This table covers 18 point defects in crystals that contain tin. Its columns show the defect formation energy, maximum shift of a host atom and maximum gap near the Fermi level. Each value is the result of a calculation with LDA, done in CP2K 2026.2.

\begin{tabular}{lrrrrr}
\hline
crystal & crystal structure & defect & defect formation energy (eV) & max. shift of a host atom (Å) & max. gap near the Fermi level (eV) \\
\hline
SiGe2SnO8 & P2 & Si-on-Ge antisite (site 1 of 2), cell of 24 atoms & -2.9 & 0.08 & 2.58 \\
MgSnO2 & Pm & Mg-on-Sn antisite (site 1 of 3), cell of 24 atoms & -1.9 & 0.34 & 1.26 \\
Sn2I3Br & P3m1 & I-on-Br antisite, cell of 24 atoms & 0.3 & 0.12 & 1.48 \\
TiSnS4 & P3m1 & S interstitial, cell of 25 atoms & 0.5 & 1.09 & 0.39 \\
GeSn2Se5S & Cm & Se-on-Ge antisite, cell of 36 atoms & 0.7 & 0.11 & 0.21 \\
SiGe3Sn2N8 & R3m & Sn-on-Ge antisite, cell of 28 atoms & 1.1 & 0.10 & 1.60 \\
Cd6SnO8 & Fm-3m & Sn interstitial, cell of 31 atoms & 1.2 & 0.10 & 0.48 \\
SnBiSbTe4 & R3m & Sb vacancy, cell of 27 atoms & 1.3 & 0.19 & 0.38 \\
SnSeS & R3m & Se-on-Sn antisite (site 2 of 2), cell of 24 atoms & 1.5 & 0.05 & 0.33 \\
MgSn3O4 & I4mm & Sn-on-Mg antisite, cell of 32 atoms & 1.8 & 0.05 & 0.92 \\
Sn4SeS7 & Cm & Se-on-Sn antisite (site 3 of 4), cell of 24 atoms & 1.8 & 0.02 & 0.71 \\
Sn3N4 & P31c & N vacancy (site 2 of 4), cell of 27 atoms & 2.0 & 0.10 & 1.04 \\
ZrSnS4 & P-3m1 & S-on-Sn antisite, cell of 24 atoms & 2.3 & 0.09 & 0.53 \\
Si4SnC5 & P3m1 & Sn-on-Si antisite (site 4 of 4), cell of 30 atoms & 2.3 & 0.18 & 0.79 \\
SnS2 & CdI2 type & S-on-Sn antisite, +1\% biaxial strain in the (0001) plane, cell of 27 atoms & 3.2 & 0.09 & 0.70 \\
Sn2SeS3 & Imm2 & Sn vacancy (next to 4 S and 2 Se), cell of 23 atoms & 3.7 & 1.32 & 0.29 \\
Ti2SnPb3O9 & Cm & Pb vacancy (3-fold site), cell of 44 atoms & 4.3 & 0.46 & 1.94 \\
ZrSn3O8 & Immm & O vacancy (site 1 of 3), cell of 23 atoms & 4.8 & 0.17 & 0.56 \\
\hline
\end{tabular}

The O vacancy in ZrSn3O8 has the highest defect formation energy in the table, at 4.8 eV. The Si-on-Ge antisite in SiGe2SnO8 has the lowest, at -2.9 eV. The maximum gap near the Fermi level and the defect formation energy vary here without a clear connection. 3 crystals in the table contain germanium. Their mean defect formation energy is -0.4 eV. For the rest, it is 1.9 eV.

Two points about the defects. They are neutral, and their energies are for atoms exchanged with the pure elements.